## Crystals that contain oxygen and their minimum direct gaps

Below are 9 crystals that contain oxygen. We calculated their minimum direct gaps with PBE, using Elk. Structure relaxation was a separate step. It used another method, LDA. No calculation is needed for the mean atomic mass. The formula gives it.

```
crystal	structure	mean atomic mass (u)	minimum direct gap (eV)
LaTaO4	P-4m2	64.0	2.51
SrO	P6_3/mmc	51.8	2.82
CeO2	I4_1/amd	57.4	1.82
CeO2	rutile	57.4	2.36
ZrO2	fluorite	41.1	3.92
MgO	rock salt	20.2	5.10
BaSrO2	R-3m	64.2	2.55
SrO	rock salt	51.8	3.35
CeO2	fluorite	57.4	2.17
```

Of all crystals in the table, MgO has the largest minimum direct gap (5.10 eV). CeO2 (I4_1/amd) has the smallest minimum direct gap (1.82 eV). Crystals with a larger minimum direct gap tend to have a lower mean atomic mass. Not all crystals follow it. BaSrO2 has a larger minimum direct gap than CeO2 (I4_1/amd), 2.55 eV versus 1.82 eV. Its mean atomic mass, however, is higher: 64.2 u versus 57.4 u.